### Single layers: minimum direct gap and mean nearest-neighbour distance

We calculated minimum direct gap and mean nearest-neighbour distance for 8 single layers with TPSS. VASP 6.6.1 was used for all runs. The results are listed below.

| crystal | minimum direct gap (eV) | mean nearest-neighbour distance (Å) |
|---|---|---|
| GaInTe2 | 1.4 | 2.71 |
| Ge2Sb2S5 | 0.7 | 2.69 |
| GaInSe2 | 1.7 | 2.58 |
| WSeS | 1.8 | 2.46 |
| GaInS2 | 2.1 | 2.45 |
| SnPbO2 | 2.6 | 2.27 |
| CdSn5O6 | 1.7 | 2.18 |
| MgSn5O6 | 2.9 | 2.15 |

Of all crystals listed, MgSn5O6 has the largest minimum direct gap (2.9 eV) and Ge2Sb2S5 the smallest (0.7 eV). A larger minimum direct gap tends to go with a smaller mean nearest-neighbour distance. This is a tendency, not a strict rule. An exception: GaInS2 has a larger minimum direct gap than CdSn5O6 (2.1 eV against 1.7 eV), yet its mean nearest-neighbour distance of 2.45 Å is larger than the 2.18 Å of CdSn5O6. Of the crystals listed, 3 contain oxygen. Their mean minimum direct gap is 2.4 eV, against 1.5 eV for the others.